Calculations were carried out with the unnamed code at the r2SCAN+D3(BJ)-ATM level for 11 crystals that contain phosphorus. The volume per atom, minimum direct gap and formation energy obtained are listed below.

| crystal | structure | volume per atom (Å³) | minimum direct gap (eV) | formation energy (eV/atom) |
|---|---|---|---|---|
| In2AsP | P-4m2 | 26.8 | 0.590 | -0.3610 |
| In2AsP | Pmn2_1 | 26.8 | 0.565 | -0.3658 |
| CsCd4P3 | R-3m | 25.9 | 0.320 | -0.2902 |
| Al3GaSb2AsP | Pm | 24.9 | 1.153 | -0.3805 |
| ZnSnAsP | R3m | 23.6 | 0.280 | -0.2233 |
| Al2InAsP2 | P3m1 | 22.7 | 2.253 | -0.5598 |
| Mg2VGaP4 | I-4 | 21.8 | 0.746 | -0.4169 |
| Al2Ga2InP5 | Imm2 | 21.2 | 1.724 | -0.5593 |
| RuPSe | P2_1/c | 16.3 | 0.985 | -0.5675 |
| AlBPN | P-6m2 | 14.9 | 0.742 | -0.5736 |
| LiPTeO6 | Imma | 11.4 | 2.814 | -1.5948 |

Where the volume per atom is larger, the formation energy is mostly higher too. A departure from this tendency is seen for In2AsP (Pmn2_1) and ZnSnAsP. Although the volume per atom of In2AsP (Pmn2_1) (26.8 Å³) is larger than that of ZnSnAsP (23.6 Å³), its formation energy is lower, at -0.3658 eV/atom against -0.2233 eV/atom. The mean volume per atom is 25.0 Å³ for the 5 crystals that contain arsenic and 18.6 Å³ for those that do not.